## Computed elastic constant C13 and lattice parameter c for crystals of space group I4_1md

The table collects the calculated elastic constant C13 and lattice parameter c of 6 crystals of space group I4_1md, obtained with PBE as implemented in CP2K. The mean atomic mass is not a result of the calculations but follows directly from the chemical formula.

\begin{tabular}{lrrr}
\hline
crystal & C13 (GPa) & c (Å) & mean atomic mass (u) \\
\hline
NbN & 140 & 10.33 & 53.46 \\
WP & 169 & 11.20 & 107.41 \\
TaP & 132 & 11.42 & 105.96 \\
WAs & 154 & 11.59 & 129.38 \\
TaAs & 121 & 11.75 & 127.94 \\
TaGe & 115 & 11.99 & 126.79 \\
\hline
\end{tabular}

The elastic constant C13 is highest for WP (169 GPa) and lowest for TaGe (115 GPa). An inverse relation between elastic constant C13 and lattice parameter c is seen: the crystals with a higher elastic constant C13 mostly show a smaller lattice parameter c. The tendency does not hold for WP and NbN. With an elastic constant C13 of 169 GPa, WP exceeds NbN (140 GPa), but its lattice parameter c, 11.20 Å, is larger than that of NbN, 10.33 Å. Averaged over the 3 crystals that contain tantalum, the elastic constant C13 is 123 GPa. For the other crystals, the average is 154 GPa.